## Computed density of states near the Fermi level and maximum atomic spin moment of point defects in crystals that contain cobalt

Calculated density of states near the Fermi level and maximum atomic spin moment are given here for 16 point defects in crystals that contain cobalt. The method is r2SCAN, and the program is VASP. Before these calculations, all structures were relaxed with PBE.

| crystal | crystal structure | defect | DOS within 0.4 eV of the Fermi level (states/eV per atom) | max. spin moment of an atom (μB) |
|---|---|---|---|---|
| TiNbCo4 | F-43m | Co-on-Ti antisite, cell of 24 atoms | 1.229 | 1.8 |
| Co2Ir | Immm | Ir vacancy, +4.5% biaxial strain in the (010) plane, cell of 23 atoms | 1.087 | 2.1 |
| Co3Rh2Ru | P3m1 | 16.7% Ni | 1.084 | 2.0 |
| CoRh | R-3m | Co vacancy, cell of 31 atoms | 1.031 | 2.2 |
| Fe2Co21B6 | Fm-3m | B vacancy, cell of 28 atoms | 0.918 | 3.1 |
| Fe3CoNi2 | P4/mmm | 16.7% Ru, +1% biaxial strain in the (001) plane | 0.792 | 3.0 |
| TaCoSb | half-Heusler | Co-on-Ta antisite, cell of 24 atoms | 0.681 | 1.7 |
| Co2PBr | P-6m2 | 25% Fe | 0.657 | 3.0 |
| VCo2Sn | Heusler | Pb-doped, cell of 32 atoms | 0.610 | 1.2 |
| BaCo2As2 | I4/mmm | 25% Zn | 0.600 | 1.5 |
| Fe3CoB4 | Pm | 25% P | 0.597 | 1.8 |
| CoWP | Pnma | 25% V | 0.566 | 1.2 |
| CaCo2As2 | I4/mmm | Co vacancy, cell of 24 atoms | 0.544 | 0.9 |
| NbCo3 | P4/mmm | 16.7% Pt, −2% biaxial strain in the (001) plane | 0.481 | 1.0 |
| Al2CoRh | P4/mmm | 25% Zn | 0.326 | 1.0 |
| CoSe2 | Pa-3 | 12.5% Te | 0.323 | 1.2 |

Crystals with a larger maximum atomic spin moment mostly have a higher density of states near the Fermi level as well. The rule has exceptions. The tendency fails for Fe3CoNi2 with 16.7% Ru and the Co-on-Ti antisite in TiNbCo4. The maximum atomic spin moment is 3.0 μB for Fe3CoNi2 with 16.7% Ru and 1.8 μB for the Co-on-Ti antisite in TiNbCo4. The density of states near the Fermi level is 0.792 states/eV per atom for Fe3CoNi2 with 16.7% Ru and 1.229 states/eV per atom for the Co-on-Ti antisite in TiNbCo4, so that of Fe3CoNi2 with 16.7% Ru is lower. The tendency also fails for Co2PBr with 25% Fe and Co3Rh2Ru with 16.7% Ni. Co2PBr with 25% Fe has the larger maximum atomic spin moment, with 3.0 μB compared with 2.0 μB. Its density of states near the Fermi level of 0.657 states/eV per atom is nonetheless lower than the value of 1.084 states/eV per atom for Co3Rh2Ru with 16.7% Ni.